Films that contain fluorine: calculated surface energy, band gap and mean nearest-neighbour distance

We calculated the surface energy, band gap and mean nearest-neighbour distance of 16 films that contain fluorine with PBE, using Quantum ESPRESSO 7.5, and the results are collected in the following table.

| crystal | crystal structure | film | surface energy (J/m²) | band gap (eV) | mean nearest-neighbour distance (Å) |
|---|---|---|---|---|---|
| CaF2(111) | fluorite | 12.5 Å | 0.37 | 6.635 | 2.374 |
| KYF4(11-20) | R-3m | 8.1 Å | 0.34 | 6.379 | 2.263 |
| SrF2(111) | fluorite | 6.8 Å | 0.34 | 6.266 | 2.496 |
| BaF2(111) | fluorite | 10.8 Å | 0.28 | 6.067 | 2.682 |
| CsRbGeF6(110) | F-43m | 12.7 Å | 0.13 | 5.817 | 2.104 |
| BaSrF4(11-20) | R-3m | 6.4 Å | 0.45 | 5.165 | 2.514 |
| BaCa2F6(010) | Immm | 5.8 Å | 0.69 | 5.069 | 2.382 |
| CaCdF4(101) | P4/mmm | 9.5 Å | 0.34 | 4.144 | 2.356 |
| MgZnF4(100) | Cmmm | 10.1 Å | 0.48 | 4.136 | 1.998 |
| SnF2(001) | P4_12_12 | 6.3 Å | 0.31 | 2.807 | 2.206 |
| CdF2(110) | fluorite | 9.7 Å | 0.51 | 2.684 | 2.330 |
| Al4N3F3(100) | C2 | 16.4 Å | 1.68 | 1.607 | 1.870 |
| SrZnPF(100) | P4/nmm | 4.0 Å | 0.60 | 1.276 | 2.379 |
| VNiF(11-20) | R3m | 3.9 Å | 1.27 | 0.000 | 2.125 |
| CuF2(001) | P2_1/c | 11.7 Å | 0.53 | 0.000 | 1.899 |
| CrCuF4(100) | Cmmm | 13.5 Å | 0.72 | 0.000 | 1.969 |

Of all entries, Al4N3F3(100) shows the highest surface energy, 1.68 J/m², and CsRbGeF6(110) the lowest, 0.13 J/m². The data indicate an inverse tendency: where the surface energy is higher, the band gap is mostly smaller. Not all crystals follow this pattern. The surface energy is higher for CaF2(111) (0.37 J/m²) than for CsRbGeF6(110) (0.13 J/m²), whereas the band gap of CaF2(111) (6.635 eV) is larger than that of CsRbGeF6(110) (5.817 eV).